The density of states near the Fermi level and maximum shift of a host atom listed here for 18 point defects in crystals that contain germanium are calculated values. We obtained them with PBEsol in GPAW.

| crystal | crystal structure | defect | DOS within 0.4 eV of the Fermi level (states/eV per atom) | max. shift of a host atom (Å) |
|---|---|---|---|---|
| Si2GeSn | P3m1 | Sn-on-Ge antisite, cell of 36 atoms | 0.08 | 0.14 |
| Si4GeSn2C5 | P3m1 | H interstitial, cell of 37 atoms | 0.10 | 0.19 |
| SnGeSiC | P3m1 | Ge-on-Sn antisite, cell of 36 atoms | 0.10 | 0.14 |
| Si7Ge3Sn2 | P3m1 | Ge-on-Si antisite (site 7 of 7), cell of 36 atoms | 0.13 | 0.05 |
| Si2Ge5C5 | Pm | C-on-Si antisite (3-fold site), cell of 24 atoms | 0.14 | 0.33 |
| Si2GeC | Cm | Si vacancy (site 1 of 6), cell of 35 atoms | 0.15 | 1.00 |
| Si5Ge2C3 | Imm2 | Ge-on-Si antisite (site 3 of 3), cell of 30 atoms | 0.16 | 0.08 |
| Ge7C | C2/m | Ge vacancy (site 1 of 5), cell of 31 atoms | 0.18 | 0.70 |
| SiGe2C | Cm | C vacancy (site 1 of 2), cell of 31 atoms | 0.19 | 0.28 |
| Ge5C | P3m1 | C vacancy, cell of 23 atoms | 0.23 | 1.28 |
| W2Si3Ge | Amm2 | Si-on-W antisite (next to 2 Ge and 8 Si), cell of 36 atoms | 0.24 | 0.06 |
| GeSn | P3m1 | Sn vacancy (next to 4 Sn), cell of 31 atoms | 0.27 | 0.64 |
| NbMoGe4 | Pmc2_1 | Nb interstitial, cell of 25 atoms | 0.28 | 0.38 |
| WSiGe | I4mm | W-on-Ge antisite, cell of 27 atoms | 0.33 | 0.06 |
| HfGe2 | Cmcm | Hf interstitial, cell of 31 atoms | 0.33 | 0.51 |
| HfAgGe | I4/mmm | Hf interstitial, cell of 31 atoms | 0.36 | 3.35 |
| MnAlGe | P4/nmm | Al-on-Mn antisite, cell of 24 atoms | 0.51 | 0.15 |
| Ti4Si3Ge | Fmmm | Si vacancy (next to 2 Ge, 2 Si and 8 Ti), cell of 31 atoms | 0.69 | 0.06 |

The largest maximum shift of a host atom here is that of the Hf interstitial in HfAgGe, 3.35 Å, and the smallest is that of the Ge-on-Si antisite in Si7Ge3Sn2, 0.05 Å. In this table the density of states near the Fermi level and the maximum shift of a host atom show no clear relation. Of the crystals in the table, 11 contain silicon. Their maximum shift of a host atom averages 0.22 Å, while the other crystals average 1.00 Å.